**Computed elastic constant C11, electron–phonon coupling constant and elastic constant C13 for crystals that contain germanium**

The table below lists the elastic constant C11, electron–phonon coupling constant and elastic constant C13 of 10 crystals that contain germanium, all calculated with r2SCAN in the unnamed code.

```
crystal,C11 (GPa),electron–phonon coupling λ,C13 (GPa)
Ru2SiGe (P4/mmm),487.40,0.17,145
Mo2GeC (P-6m2),401.22,0.36,176
NbWSi3Ge (P4mm),331.20,0.21,97
NbGe2 (P6_222),291.88,0.78,73
WMoGe (R3m),272.43,0.95,150
ZrTaGe2 (P4/mmm),220.93,0.81,43
TiTaGe2 (P4/mmm),219.75,0.64,48
PdPtGe (I-4m2),219.70,0.25,154
HfNbGe2 (P4/mmm),211.74,0.93,45
ZrHfSiGe (P4/mmm),187.20,0.20,42
```

We find no clear relation between the elastic constant C11 and the electron–phonon coupling constant in this table. Although their elastic constant C11 is nearly identical, 219.75 GPa for TiTaGe2 and 219.70 GPa for PdPtGe, the two differ clearly in electron–phonon coupling constant, with 0.64 and 0.25.